Here we collect 14 point defects in crystals that contain indium together with their maximum gap near the Fermi level and distance to the site's neighbours. Every value was calculated with r2SCAN, using VASP.

```
crystal      crystal structure                             defect  max. gap near the Fermi level (eV)  mean distance to neighbours (Å)
InF3                      R-3c                             25% Sn                               4.096                           2.0984
ScInO3                     R-3                           12.5% Sn                               3.253                           2.1524
Al2GaInN4                P-42m         Si-doped, cell of 32 atoms                               2.254                           1.7885
Cs2InAgF6                Fm-3m                            16.7% O                               1.947                           2.0129
InAlN2                  Pna2_1                            6.25% O                               1.835                           1.8870
ScInN2                    P2/m          C-doped, cell of 24 atoms                               1.319                           2.3160
Sc3InN4                   P2/c         Al-doped, cell of 32 atoms                               1.301                           2.1935
AlGa2In2P5                 R3m         Zn-doped, cell of 30 atoms                               1.226                           2.3928
InP                zinc blende         Sr-doped, cell of 32 atoms                               1.002                           2.8746
In2O3                     R-3c                            16.7% N                               0.973                           2.2496
GaInAsP             I2_12_12_1                             25% Cd                               0.855                           2.5894
AlIn3Sb2As2                 C2                             25% Si                               0.650                           2.5654
InGeSbTe4                    –  Zn-doped, sheet, cell of 28 atoms                               0.553                           3.2480
InTe                    I4/mcm                           6.25% Al                               0.213                           2.6601
```

Crystals with a larger maximum gap near the Fermi level mostly have a smaller distance to the site's neighbours. ScInO3 with 12.5% Sn and InAlN2 with 6.25% O go against this. Although ScInO3 with 12.5% Sn has the larger maximum gap near the Fermi level of the two (3.253 eV and 1.835 eV), its distance to the site's neighbours of 2.1524 Å is larger than the 1.8870 Å of InAlN2 with 6.25% O. Likewise, Sr-doped InP has a larger maximum gap near the Fermi level than AlIn3Sb2As2 with 25% Si (1.002 eV and 0.650 eV), while its distance to the site's neighbours is larger: 2.8746 Å for Sr-doped InP and 2.5654 Å for AlIn3Sb2As2 with 25% Si. Averaged over the 4 crystals that contain nitrogen, the distance to the site's neighbours is 2.0462 Å, compared with 2.4844 Å for the remaining crystals. Of all the crystals in the table, Zn-doped InGeSbTe4 has the largest distance to the site's neighbours, 3.2480 Å, and Si-doped Al2GaInN4 the smallest, 1.7885 Å.